Calculated band gaps of crystals that contain germanium

Calculated values of band gaps for 14 crystals that contain germanium follow. Method: LDA. Program: ABINIT. Mean atomic mass: from the formula, not computed.

```
crystal,structure,band gap (eV),mean atomic mass (u)
Zr2SiGeO8,I-4,4.190,34.26
SiGeO4,Pmn2_1,3.172,27.45
Ge2SiN4,Pm,3.136,32.77
GeO2,Fd-3m,3.023,34.88
Si2GeSnO8,Cmmm,2.890,31.29
HfGeO4,Cmmm,1.722,52.52
TiGeO4,Pmn2_1,1.663,30.75
ZrGe3O8,P2/m,1.516,36.43
SiGe,R-3m,0.321,50.36
GeSeS,P3m1,0.000,61.22
LiInGe,half-Heusler,0.000,64.80
MoGeO4,I-4m2,0.000,38.76
SiGe,Imm2,0.000,50.36
Ge2Pb3C,P3m1,0.000,129.81
```

The mean band gap is 2.272 eV among the 8 crystals that contain oxygen and 0.576 eV among the others. Where the mean atomic mass is higher, the band gap is usually smaller. One case against the trend: for Zr2SiGeO8 the mean atomic mass is 34.26 u and the band gap is 4.190 eV, for TiGeO4 the mean atomic mass is 30.75 u and the band gap is 1.663 eV. The higher mean atomic mass here comes with the larger band gap. Expect band gaps from LDA to be smaller than measured gaps as a rule.